**Mean nearest-neighbour distance, Poisson's ratio and transverse speed of sound of crystals of space group Cmmm**

Calculated values of mean nearest-neighbour distance, Poisson's ratio and transverse speed of sound are reported here for 14 crystals of space group Cmmm. They were obtained with the unnamed plane-wave code at the r2SCAN level. Unlike the other columns, the mean atomic mass is obtained from the formula alone and not from the calculations.

| crystal | mean nearest-neighbour distance (Å) | mean atomic mass (u) | Poisson's ratio | transverse speed of sound (km/s) |
|---|---|---|---|---|
| ZnCdO2 | 2.0176 | 52 | 0.42 | 1.836 |
| SnPb3Te4 | 3.2306 | 156 | 0.24 | 1.896 |
| ZrW | 2.8792 | 138 | 0.37 | 1.961 |
| Ti6CoNi2W3 | 2.6366 | 85 | 0.35 | 2.507 |
| Ti6Co2NiW3 | 2.6261 | 85 | 0.35 | 2.541 |
| LaWO4 | 2.0253 | 64 | 0.37 | 2.636 |
| MnCd2Re5Ge4 | 2.6097 | 125 | 0.28 | 2.677 |
| HfSnO4 | 2.0702 | 60 | 0.29 | 3.575 |
| ScWO4 | 1.9710 | 49 | 0.31 | 3.659 |
| Al6CoRh2Ru3 | 2.5435 | 61 | 0.25 | 3.998 |
| Hf2SiGeO8 | 1.8673 | 49 | 0.28 | 4.152 |
| VSnO4 | 1.9425 | 39 | 0.29 | 4.445 |
| V2ZnAl5 | 2.6377 | 38 | 0.19 | 4.872 |
| TiSiO4 | 1.8211 | 23 | 0.25 | 6.147 |

The transverse speed of sound and the mean atomic mass are inversely correlated in this set: a higher transverse speed of sound is mostly accompanied by a lower mean atomic mass. MnCd2Re5Ge4 and ZnCdO2 provide a counterexample. The transverse speed of sound of MnCd2Re5Ge4 is higher (2.677 km/s against 1.836 km/s), but the mean atomic mass of MnCd2Re5Ge4 is higher (125 u against 52 u). Across the table, the transverse speed of sound is highest for TiSiO4 (6.147 km/s) and lowest for ZnCdO2 (1.836 km/s). LaWO4 and MnCd2Re5Ge4 have almost the same transverse speed of sound (2.636 km/s and 2.677 km/s) but clearly different values of mean atomic mass (64 u and 125 u).